For 15 films with (100) faces we calculated the band gap and ionisation energy with r2SCAN, using VASP 6.6.1. The results are collected in the table below. Prior to these calculations, all structures were relaxed with PBEsol.

| crystal | crystal structure | film | band gap (eV) | ionisation energy (eV) |
|---|---|---|---|---|
| Ta2FeO6(100) | P4_2/mnm | 7.2 Å | 0.405 | 5.287 |
| Mg3TeSeS(100) | Imm2 | 10.7 Å | 2.647 | 5.734 |
| ZrHfO4(100) | P2_1 | 10.1 Å | 3.855 | 7.390 |
| Y2TeO2(100) | I4/mmm | 7.8 Å | 1.123 | 2.959 |
| ZnHgSe2(100) | – | 11 Å, Se at the surface | 1.224 | 5.706 |
| MgZnHg3Te5(100) | Imm2 | 4.5 Å | 1.805 | 5.379 |
| SrHfO3(100) | I4/mcm | 11.4 Å | 4.465 | 6.302 |
| Bi2SeO2(100) | I4/mmm | 7.7 Å | 1.714 | 5.011 |
| Zn6Te5Se(100) | C2 | 6.4 Å | 1.901 | 5.545 |
| KMg3Tl2Bi3(100) | – | 7 Å, Tl at the surface | 0.467 | 4.559 |
| Al4InAs2P3(100) | Imm2 | 6.0 Å | 0.492 | 5.518 |
| AlPS4(100) | I-4 | 5.5 Å | 3.271 | 6.418 |
| Si3C(100) | Pmn2_1 | 10.0 Å | 0.568 | 4.992 |
| SiGeSn(100) | Ima2 | 8.2 Å, H-capped | 1.142 | 4.634 |
| SrZnNF(100) | P4/nmm | 7.3 Å | 1.320 | 4.634 |

Values of the ionisation energy range from 2.959 eV for Y2TeO2(100) to 7.390 eV for ZrHfO4(100). In general, the ionisation energy tends to be higher where the band gap is larger. This tendency is not without exceptions. SrZnNF(100) has a larger band gap than Al4InAs2P3(100) (1.320 eV against 0.492 eV), yet its ionisation energy is lower (4.634 eV against 5.518 eV).